Net spin moments per atom for a set of crystals of four elements

VASP 6.6.1 was used to compute the net spin moments per atom of 16 crystals of four elements with r2SCAN. The table collects the results. The atom positions and cell shapes come from an earlier relaxation with PBE+U. The mean atomic mass is simply worked out from the chemical formula, not from the calculations.

```
crystal,structure,net moment per atom (μB),mean atomic mass (u)
Cs2CoSnO3,Pnma,0.43,70.21
RbTa2CrO7,Pmc2_1,0.27,55.58
V3ZnAg4O8,C2/m,0.06,48.60
GaInCo3O6,Cm,0.00,41.58
Zn7FeGe4O16,P-1,0.14,37.86
SrCoAsO5,C2,0.17,37.68
Ba3Co2Si4O14,C2,0.26,37.66
V2Al2In2O9,Pbam,0.13,35.30
RbK3V2O6,P6_3/mcm,0.17,33.39
KMnCu2F7,C2/m,0.57,32.19
KVFeF6,Imma,0.00,28.87
LiFeGeO4,P6_222,0.24,28.49
MnNi3B2O8,Pmc2_1,0.64,27.19
K2NaCr3F12,R-3m,0.17,26.95
KScV2F10,Pmma,0.00,26.85
MnCuP2O8,P2_1/m,0.33,25.70
```

There is no obvious pattern between the net spin moment per atom and the mean atomic mass in these data. Split the table in two. The 3 crystals that contain manganese average 0.51 μB in net spin moment per atom, the rest 0.16 μB.